Runs in SevenNet 0.13.0 with SevenNet-l3i5 gave the change in volume per atom and substitution energy of the 14 point defects in crystals that contain tungsten listed in the table.

| crystal | crystal structure | defect | change in volume (%) | substitution energy (eV) |
|---|---|---|---|---|
| W4Mo | Fmmm | Hf-doped, cell of 35 atoms | 0.41 | −0.16 |
| WMo3N4 | P-3m1 | P-doped, cell of 32 atoms | 2.22 | 0.62 |
| Ti3WSi8 | Amm2 | Al-doped, cell of 48 atoms | 0.15 | 0.07 |
| TaWN2 | Pmm2 | Ru-doped, cell of 24 atoms | −0.89 | 3.28 |
| WMo | C2/m | Ta-doped, cell of 24 atoms | 0.33 | −0.55 |
| W3Mo4 | R3m | Ta-doped, cell of 28 atoms | 0.19 | −0.52 |
| WSiC2 | P3m1 | Cr-doped, cell of 32 atoms | −0.62 | 0.42 |
| Nb3W | Fm-3m | Ta-doped, cell of 32 atoms | 0.62 | 0.48 |
| Ta2NbWC4 | P3m1 | Bi-doped, cell of 32 atoms | 2.60 | 6.52 |
| W3Mo2 | I4/mmm | Ti-doped, cell of 25 atoms | 0.06 | −0.19 |
| TaWMoP3 | P3m1 | As-doped, cell of 24 atoms | 0.42 | 1.17 |
| W2MoSi6 | C2/m | Ni-doped, cell of 45 atoms | −0.22 | 0.80 |
| WP2 | Cmc2_1 | Sn-doped, cell of 36 atoms | 1.67 | 1.59 |
| TaCo6W | P4/mmm | Nb-doped, cell of 32 atoms | 0.31 | −0.49 |

No clear tendency linked the substitution energy to the change in volume per atom among these crystals. Energies of the neutral defects were referenced to the pure elements, with which atoms were exchanged.